### Results for crystals of space group P-6m2, volume per atom, formation energy and density

Below, the volume per atom, formation energy and density of 10 crystals of space group P-6m2 are shown. These values were obtained from PBE calculations in VASP. Unlike the other columns, the mean atomic mass is taken from the formula. No calculation is needed for it.

```
crystal     volume per atom (Å³)  formation energy (eV/atom)  mean atomic mass (u)  density (g/cm³)
Cd2BiCl                    33.51                      -0.297                 117.3             5.81
Pd2BiAs                    20.64                      -0.244                 124.2             9.99
CaMg4Hf                    24.66                       0.125                  52.6             3.54
TiNb3C2N2                  10.72                      -0.960                  47.3             7.33
LaYAl6                     21.05                      -0.440                  48.7             3.84
Ni2HgPb                    18.55                       0.067                 131.3            11.75
Be3InBi2P                  22.21                       0.183                  84.4             6.31
In2Se2S                    27.65                      -0.307                  83.9             5.04
MoGeCS                     13.17                       0.343                  53.2             6.70
CdAu2Pt2Ge                 17.45                      -0.096                 161.5            15.37
```

The density ranges from 3.54 g/cm³ for CaMg4Hf to 15.37 g/cm³ for CdAu2Pt2Ge. Crystals with a larger volume per atom mostly have a lower density. This is a tendency, not a strict rule. Cd2BiCl is an exception. Its volume per atom is larger than that of CaMg4Hf (33.51 Å³ against 24.66 Å³). Yet its density, 5.81 g/cm³, is higher than that of CaMg4Hf, 3.54 g/cm³. A larger volume per atom is found for Cd2BiCl than for CaMg4Hf. Even so, Cd2BiCl is denser. Density is the mean atomic mass divided by the volume per atom, and the mean atomic mass of Cd2BiCl is 117.3 u, against 52.6 u for CaMg4Hf. The heavier atoms are the reason. Pd2BiAs and LaYAl6 have nearly the same volume per atom: 20.64 Å³ and 21.05 Å³. Their density differs clearly, 9.99 g/cm³ against 3.84 g/cm³.